This entry records degree of spin polarisation near the Fermi level, maximum atomic spin moment and density of states near the Fermi level of 14 crystals of four elements. The values were calculated with PBE, using GPAW. Relaxation of the structures had been done with PBEsol, ahead of the calculations listed here. The mean atomic mass was derived from the formula alone.

```
crystal      structure  degree of spin polarisation (%)  mean atomic mass (u)  max. spin moment of an atom (μB)  DOS within 0.2 eV of the Fermi level (states/eV per atom)
Mn4TeSeS2        P-6m2                                0                    61                              3.56                                                      0.755
MnSnBiN           P3m1                                1                    99                              3.56                                                      0.539
Ba2CuI2Cl4      I4/mmm                                4                    82                              0.14                                                      0.237
Sr2Mn2SiGe        Pmm2                                5                    64                              3.46                                                      0.746
MnGaFeBi        Pmn2_1                               13                    97                              2.57                                                      0.646
FeCo2NiB2           Cm                               46                    42                              1.91                                                      1.037
BaHfTi2O6          R32                               48                    51                              0.57                                                      0.381
FeCo2NiB2         Fmm2                               48                    42                              1.92                                                      1.006
Ba2CoHgO4       P4/mmm                               50                    75                              1.59                                                      0.367
BaFeTeS           Pmm2                               59                    88                              2.53                                                      0.905
Mg2Fe3Co3C2       P4mm                               68                    42                              1.41                                                      0.700
SrCaCo2O5         Pmmm                               85                    36                              2.11                                                      0.632
MnAlFeCo         F-43m                               97                    49                              2.30                                                      0.982
ScTi2FeO6           R3                               99                    29                              3.35                                                      0.367
```

Sorting by maximum atomic spin moment gave no clear order in density of states near the Fermi level. The density of states near the Fermi level ranged from 0.237 states/eV per atom for Ba2CuI2Cl4 to 1.037 states/eV per atom for FeCo2NiB2 (Cm). A mean density of states near the Fermi level of 0.437 states/eV per atom was found for the 4 crystals that contain oxygen, and of 0.755 states/eV per atom for the others.